Here 11 crystals of three elements are compared by their minimum direct gap and effective electron mass, each value calculated with r2SCAN+rVV10 as implemented in VASP 6.6.1. The crystal structures used here had previously been relaxed with r2SCAN+D3(BJ).

| crystal | structure | minimum direct gap (eV) | electron mass (mₑ) |
|---|---|---|---|
| Bi4TeSe5 | Cm | 0.525 | 0.14 |
| GaIn3Te4 | Pm | 0.571 | 0.12 |
| In2TeSe | Cm | 0.672 | 0.11 |
| AlB7As8 | Fmm2 | 0.842 | 0.30 |
| Sn3Se5S | Cm | 1.058 | 0.34 |
| B3PN2 | Amm2 | 1.184 | 0.27 |
| Ga7InSe8 | P3m1 | 1.226 | 0.14 |
| C8NCl4 | P-1 | 1.259 | 3.66 |
| Al3Ga5Se8 | P3m1 | 1.758 | 0.56 |
| Al2Ge4O11 | P-1 | 2.937 | 0.43 |
| Hg2SO4 | P2/c | 3.076 | 0.38 |

Effective electron mass and minimum direct gap tend to move together here, a larger effective electron mass mostly coming with a larger minimum direct gap. Compare C8NCl4 with Hg2SO4. With 3.66 mₑ against 0.38 mₑ, C8NCl4 has the larger effective electron mass, and still its minimum direct gap is smaller: 1.259 eV against 3.076 eV. Another exception appears with AlB7As8 and Ga7InSe8: AlB7As8 has the larger effective electron mass (0.30 mₑ against 0.14 mₑ), yet its minimum direct gap is smaller than that of Ga7InSe8 (0.842 eV against 1.226 eV). Among the crystals, 3 contain tellurium. Their mean minimum direct gap is 0.589 eV, while that of the others is 1.667 eV.